Calculated values only: electron affinity, surface energy, ionisation energy and band gap of 8 films that contain indium, obtained with Quantum ESPRESSO at the PBEsol level.

```
crystal,crystal structure,film,electron affinity (eV),surface energy (J/m²),ionisation energy (eV),band gap (eV)
In3Sb2P(11-20),P3m1,8.9 Å,3.923,0.4,4.8,0.853
Ga2In2SbAs3(11-20),R3m,10.6 Å,4.162,0.5,4.8,0.637
InAs(10-10),wurtzite,3.7 Å,3.706,0.4,5.1,1.359
AlGa2InS6(010),Cm,3.7 Å,4.264,0.4,5.7,1.421
MgAlInO4(11-20),R3m,8.2 Å,3.856,1.3,5.8,1.921
Ga4InSb4P(010),Cm,8.6 Å,3.983,0.5,4.7,0.686
GaInSbN(11-20),P3m1,7.8 Å,4.381,0.2,4.6,0.189
TaInO4(001),P2/c,5.2 Å,4.148,1.3,6.9,2.800
```

Of all entries, TaInO4(001) has the largest band gap (2.800 eV) and GaInSbN(11-20) the smallest (0.189 eV). The band gap mostly follows the ionisation energy: the higher the one, the larger the other, with some exceptions. Ga2In2SbAs3(11-20) and Ga4InSb4P(010) go against this: Ga2In2SbAs3(11-20) has the higher ionisation energy (4.8 eV against 4.7 eV), yet its band gap is smaller, 0.637 eV against 0.686 eV. Mean band gap: 0.591 eV for the 4 crystals that contain antimony, 1.875 eV for all others.